## A look at minimum direct gap and formation energy in crystals that contain tin

None of the numbers below were measured. The minimum direct gap and formation energy of these 9 crystals that contain tin were calculated with LDA in Quantum ESPRESSO 7.5. The average atomic mass comes from the chemical formula rather than from the calculations.

```
crystal	minimum direct gap (eV)	formation energy (eV/atom)	mean atomic mass (u)
Si2SnO6 (C222)	3.32	-2.571	30
SnPbO3 (cubic perovskite)	2.79	-1.664	75
Sr3Ti2SnO9 (P-3m1)	2.75	-3.234	41
SrSnO3 (cubic perovskite)	2.52	-2.554	51
NaLaSn2O6 (Pmm2)	2.37	-2.413	50
SnSeS (P3m1)	1.04	-0.408	77
MgSnSeS (R3m)	0.53	-0.894	64
Si4GeSn5 (Imm2)	0.45	0.113	78
Sn3N4 (I-43d)	0.37	0.043	59
```

The formation energy generally follows the mean atomic mass. Crystals with a higher mean atomic mass mostly show a higher formation energy, even if not all of them do. The trend does not hold for SnPbO3 and Sn3N4. With 75 u against 59 u, SnPbO3 is the one whose mean atomic mass is higher, but its formation energy is lower (-1.664 eV/atom against 0.043 eV/atom).